## Maximum atomic spin moment and maximum gap near the Fermi level of lead-doped crystals

Using VASP at the HSE06 level, we obtained the maximum atomic spin moment and maximum gap near the Fermi level of 9 lead-doped crystals, as listed below. The crystal structures used here had previously been relaxed with PBEsol.

| crystal | crystal structure | defect | max. spin moment of an atom (μB) | max. gap near the Fermi level (eV) |
|---|---|---|---|---|
| KInTe2 | I4/mcm | Pb-doped, cell of 32 atoms | 0.111 | 0.68 |
| AlInS3 | R3c | Pb-doped, cell of 30 atoms | 0.164 | 0.80 |
| GaSe | – | Pb-doped, sheet, cell of 36 atoms | 0.160 | 1.17 |
| GaS | – | Pb-doped, sheet, cell of 36 atoms | 0.182 | 1.51 |
| AlGaO3 | R32 | Pb-doped, cell of 40 atoms | 0.252 | 2.31 |
| Na3CaYSe4 | P-43m | Pb-doped, cell of 36 atoms | 0.124 | 2.68 |
| LiCSN | P6_3mc | Pb-doped, cell of 32 atoms | 0.266 | 2.96 |
| NiO | R-3m | Pb-doped, cell of 28 atoms | 1.658 | 3.10 |
| LaAlO3 | R-3c | Pb-doped, cell of 40 atoms | 0.248 | 4.48 |

Of all entries, Pb-doped LaAlO3 has the largest maximum gap near the Fermi level (4.48 eV) and Pb-doped KInTe2 the smallest (0.68 eV). Crystals with a larger maximum gap near the Fermi level tend to have a larger maximum atomic spin moment as well. Exceptions do occur. Pb-doped Na3CaYSe4 has a larger maximum gap near the Fermi level than Pb-doped AlInS3 (2.68 eV against 0.80 eV), yet its maximum atomic spin moment is smaller (0.124 μB against 0.164 μB). In Pb-doped LaAlO3 and Pb-doped LiCSN we find one more exception: Pb-doped LaAlO3 has the larger maximum gap near the Fermi level (4.48 eV vs. 2.96 eV), while its maximum atomic spin moment is smaller (0.248 μB vs. 0.266 μB). A mean maximum gap near the Fermi level of 3.30 eV is found for the 3 crystals that contain oxygen, and one of 1.63 eV for all others.